**Point defects in crystals that contain mercury: maximum gap near the Fermi level, maximum shift of a host atom and outward shift of the neighbours**

The table below lists the maximum gap near the Fermi level, maximum shift of a host atom and outward shift of the neighbours of 10 point defects in crystals that contain mercury. All values were calculated with PBEsol in the unnamed code.

| crystal | crystal structure | defect | max. gap near the Fermi level (eV) | max. shift of a host atom (Å) | mean outward shift of neighbours (Å) |
|---|---|---|---|---|---|
| CdHgSeS | Pmm2 | Se-on-Hg antisite, cell of 32 atoms | 0.21 | 0.262 | −0.010 |
| ZnHgSeS | P3m1 | Zn vacancy (next to 3 S and 1 Se), cell of 31 atoms | 0.28 | 0.188 | −0.009 |
| ZnHg2Te3 | C2 | Hg-on-Zn antisite, −2% biaxial strain in the (100) plane, cell of 24 atoms | 0.30 | 0.200 | 0.122 |
| ZnCd5Hg2Se8 | Cm | Cd vacancy (site 2 of 5), cell of 31 atoms | 0.35 | 0.262 | −0.230 |
| Zn3Hg2Se5 | Imm2 | Hg-on-Se antisite (site 2 of 3), cell of 30 atoms | 0.37 | 0.743 | 0.040 |
| ZnCdHgTe3 | P3m1 | Hg-on-Te antisite (next to 3 Hg and 1 Zn), −2.4% biaxial strain in the (0001) plane, cell of 24 atoms | 0.41 | 1.502 | −0.076 |
| Cd3Hg2S5 | R3m | S-on-Hg antisite (site 1 of 2), cell of 30 atoms | 0.52 | 0.535 | −0.041 |
| HgTe | P3_221 | Te vacancy, +2.25% biaxial strain in the (0001) plane, cell of 23 atoms | 0.63 | 0.866 | −0.837 |
| Cd7HgTe2Se6 | Amm2 | Se vacancy (site 4 of 4), cell of 31 atoms | 0.71 | 0.742 | −0.282 |
| AgHgAsS3 | Cc | S vacancy (next to 2 Ag, 1 As and 1 Hg), cell of 35 atoms | 0.87 | 1.075 | −0.276 |

There is a general tendency for the maximum gap near the Fermi level and the maximum shift of a host atom to rise together, so a larger maximum gap near the Fermi level usually comes with a larger maximum shift of a host atom. The Se vacancy in Cd7HgTe2Se6 departs from this tendency: its maximum gap near the Fermi level is larger than that of the Hg-on-Te antisite in ZnCdHgTe3 (0.71 eV against 0.41 eV), yet its maximum shift of a host atom is smaller (0.742 Å against 1.502 Å).

Among these crystals, the maximum shift of a host atom is largest for the Hg-on-Te antisite in ZnCdHgTe3 (1.502 Å) and smallest for the Zn vacancy in ZnHgSeS (0.188 Å). The mean maximum shift of a host atom is 0.439 Å for the 5 crystals that contain selenium and 0.836 Å for the others.